This table covers 8 crystals that contain oxygen. The columns give density of states near the Fermi level, density and mean nearest-neighbour distance, calculated with vdW-DF using SIESTA. No calculation was needed for the mean atomic mass. The formula gives it.

```
crystal           structure  mean atomic mass (u)  DOS within 0.2 eV of the Fermi level (states/eV per atom)  density (g/cm³)  mean nearest-neighbour distance (Å)
ReO2                 rutile                 72.74                                                        0.7           10.738                                 1.97
CaMoO3     cubic perovskite                 36.80                                                        0.4            4.788                                 2.16
Sr2HfRuO6              I4/m                 55.08                                                        0.3            6.723                                 2.17
TaWO5                  Amm2                 63.54                                                        0.5            7.489                                 1.94
CaVO3      cubic perovskite                 27.80                                                        0.3            4.075                                 2.08
NbO2                 rutile                 41.63                                                        0.6            5.613                                 2.05
VAlO3      cubic perovskite                 25.18                                                        0.6            4.260                                 1.98
Fe2Ge2O5              P-3m1                 37.44                                                        0.5            4.914                                 2.08
```

The density of states near the Fermi level and the mean nearest-neighbour distance tend to move in opposite directions. One exception involves NbO2 and TaWO5. Of the two, NbO2 has the higher density of states near the Fermi level, 0.6 states/eV per atom to 0.5 states/eV per atom. Its mean nearest-neighbour distance, at 2.05 Å, is larger than the 1.94 Å of TaWO5.